# Calculated values of volume per atom and density: crystals that contain magnesium

Listed here are 11 crystals that contain magnesium together with their volume per atom and density, as calculated in UPET 0.3.1 at the PET-OMAD-S level. Mean atomic masses are taken from the chemical formula rather than from the calculations.

```
crystal,volume per atom (Å³),mean atomic mass (u),density (g/cm³)
MgBC (P-6m2),8.5,15.7,3.1
MgAl7 (R-3m),16.8,26.6,2.6
Mg3Au (P6_3/mmc),19.8,67.5,5.6
Mg2TeS (P-6m2),21.6,52.1,4.0
YMgGa (P-62m),21.9,61.0,4.6
MgZnSi2N4 (P2_1),10.5,25.2,4.0
BaMgAgGe2 (I-4m2),22.9,83.0,6.0
BaMg2N2 (P2/m),18.0,42.8,3.9
MgZn2CdS4 (P3m1),21.4,49.5,3.8
MgTe (P6_422),29.3,76.0,4.3
LaMgNi4 (F-43m),14.5,66.3,7.6
```

Where the volume per atom is larger, the mean atomic mass is usually higher too, although the relation is not strict. MgZn2CdS4 and LaMgNi4 run against this trend. The volume per atom of MgZn2CdS4 is larger (21.4 Å³ versus 14.5 Å³), while its mean atomic mass is lower (49.5 u versus 66.3 u). Comparing Mg2TeS with Mg3Au gives a further exception. Although the volume per atom is larger for Mg2TeS (21.6 Å³) than for Mg3Au (19.8 Å³), the mean atomic mass of Mg2TeS (52.1 u) is lower than that of Mg3Au (67.5 u). MgTe has the largest volume per atom in the table, at 29.3 Å³, while MgBC has the smallest, at 8.5 Å³.